Crystals that contain aluminium and their calculated band gaps

This brief covers 20 crystals that contain aluminium. Their band gaps, as listed in the table, were calculated with G0W0@PBEsol in VASP 6.6.1. The crystal structures had been relaxed beforehand with r2SCAN. Unlike the other columns, the mean atomic mass is determined by the formula alone.

```json
[
  {"crystal": "AlPt3 (Cu3Au type)", "band gap (eV)": 0.0, "mean atomic mass (u)": 153.1},
  {"crystal": "Al3GaSb2As2 (Cmm2)", "band gap (eV)": 1.0, "mean atomic mass (u)": 68.0},
  {"crystal": "AlGaIn2As2P2 (Fmm2)", "band gap (eV)": 1.3, "mean atomic mass (u)": 67.3},
  {"crystal": "AlIn3P4 (P-43m)", "band gap (eV)": 1.7, "mean atomic mass (u)": 61.9},
  {"crystal": "GaAlAs2 (R3m)", "band gap (eV)": 1.7, "mean atomic mass (u)": 61.6},
  {"crystal": "Al2In3P5 (R3m)", "band gap (eV)": 1.6, "mean atomic mass (u)": 55.3},
  {"crystal": "ScAlTl2F8 (I4/mmm)", "band gap (eV)": 6.9, "mean atomic mass (u)": 52.7},
  {"crystal": "AlInP2 (P3m1)", "band gap (eV)": 2.1, "mean atomic mass (u)": 50.9},
  {"crystal": "AlGa2Ag3O6 (C2/m)", "band gap (eV)": 2.1, "mean atomic mass (u)": 48.8},
  {"crystal": "Y3AlInN5 (Cm)", "band gap (eV)": 2.1, "mean atomic mass (u)": 47.9},
  {"crystal": "AlGa2P3 (Cc)", "band gap (eV)": 2.2, "mean atomic mass (u)": 43.2},
  {"crystal": "LaAlO3 (Imma)", "band gap (eV)": 5.2, "mean atomic mass (u)": 42.8},
  {"crystal": "AlInCu2O4 (P2/m)", "band gap (eV)": 2.2, "mean atomic mass (u)": 41.6},
  {"crystal": "ScTaNbAlO8 (Cm)", "band gap (eV)": 5.3, "mean atomic mass (u)": 39.5},
  {"crystal": "Be2AlCuS4 (I-42m)", "band gap (eV)": 3.3, "mean atomic mass (u)": 29.6},
  {"crystal": "AlP (wurtzite)", "band gap (eV)": 2.8, "mean atomic mass (u)": 29.0},
  {"crystal": "AlGaO3 (R3c)", "band gap (eV)": 6.2, "mean atomic mass (u)": 28.9},
  {"crystal": "AlBPN (P3m1)", "band gap (eV)": 2.2, "mean atomic mass (u)": 20.7},
  {"crystal": "AlN (wurtzite)", "band gap (eV)": 5.9, "mean atomic mass (u)": 20.5},
  {"crystal": "AlN (zinc blende)", "band gap (eV)": 4.8, "mean atomic mass (u)": 20.5}
]
```

Band gap and mean atomic mass broadly run against each other in this set, with a larger band gap usually matched by a lower mean atomic mass. ScAlTl2F8 and AlBPN run against this tendency. The band gap of ScAlTl2F8 is larger (6.9 eV against 2.2 eV), yet its mean atomic mass is higher (52.7 u against 20.7 u). Of the crystals listed, 3 contain arsenic. Their mean band gap is 1.3 eV, while that of the others is 3.3 eV. It should be borne in mind that such calculations do not show whether every crystal listed can be synthesised. Some are known only as computed structures.